**A table of volume per atom, minimum direct gap and formation energy for crystals that contain hafnium**

The table lists the volume per atom, minimum direct gap and formation energy of 11 crystals that contain hafnium, calculated with revPBE in SIESTA. Unlike the other columns, the mean atomic mass comes from the formula, not from the calculations.

```
crystal	structure	volume per atom (Å³)	minimum direct gap (eV)	mean atomic mass (u)	formation energy (eV/atom)
Zr2HfO6	C2	25.545	4.9	50.8	-3.163
HfO2	P3_121	24.882	4.7	70.2	-3.240
Sr3Hf2O7	I4/mmm	15.300	3.9	61.0	-3.228
ZrHfPb2O6	P4/mmm	14.789	2.3	78.0	-2.421
HfSnPb2O6	Fm-3m	14.603	2.4	80.8	-1.823
Hf3SnO8	I-42m	11.739	3.3	65.2	-2.923
ZrHf3O8	I-42m	11.617	4.4	62.9	-3.426
HfO2	P4_2/nmc	11.549	4.7	70.2	-3.330
ZrHf3O8	P-43m	11.390	4.4	62.9	-3.302
Hf3TiO8	P-43m	11.130	3.4	59.3	-3.228
HfTiN2F2	P-4m2	11.099	2.4	48.7	-2.175
```

Crystals with a higher formation energy tend to have a smaller minimum direct gap. The trend does not hold for Zr2HfO6 relative to ZrHf3O8 (I-42m). The formation energy is higher for Zr2HfO6 (-3.163 eV/atom) than for ZrHf3O8 (I-42m) (-3.426 eV/atom), while the minimum direct gap is larger for Zr2HfO6 (4.9 eV) than for ZrHf3O8 (I-42m) (4.4 eV). The minimum direct gap ranges from 2.3 eV for ZrHfPb2O6 to 4.9 eV for Zr2HfO6. Calculated with revPBE, volumes are usually slightly above measured values and densities slightly below.